# Calculated mean nearest-neighbour distance and formation energy: crystals of space group P3m1 that contain sulfur

For each of 13 crystals of space group P3m1 that contain sulfur, the table gives mean nearest-neighbour distance and formation energy. These are PBEsol results obtained with GPAW.

```
crystal	mean nearest-neighbour distance (Å)	formation energy (eV/atom)
Zn3Be2HgS6	2.2355	-0.746
CdCu3S4	2.2649	-0.264
Cu4TeSeS2	2.2686	-0.120
TaMoCS	2.2876	-0.478
Mg2Cu4Se3S3	2.3217	-0.453
BeCd3SeS3	2.3973	-0.598
Zn2Hg2SeS3	2.4062	-0.467
Zn4TeSe2S	2.4208	-0.602
ZnCd3S4	2.4428	-0.665
CdHgS2	2.5310	-0.429
Cd3SeS2	2.5373	-0.608
Cd2Pb2SeS3	2.6405	-0.459
Ga2Ag2Te2SeS	2.7142	-0.162
```

Of the crystals listed, Cu4TeSeS2 has the highest formation energy and Zn3Be2HgS6 the lowest. The data show no clear dependence of mean nearest-neighbour distance on formation energy. Crystals that contain copper (3 of them) average −0.279 eV/atom in formation energy. The remaining crystals average −0.521 eV/atom.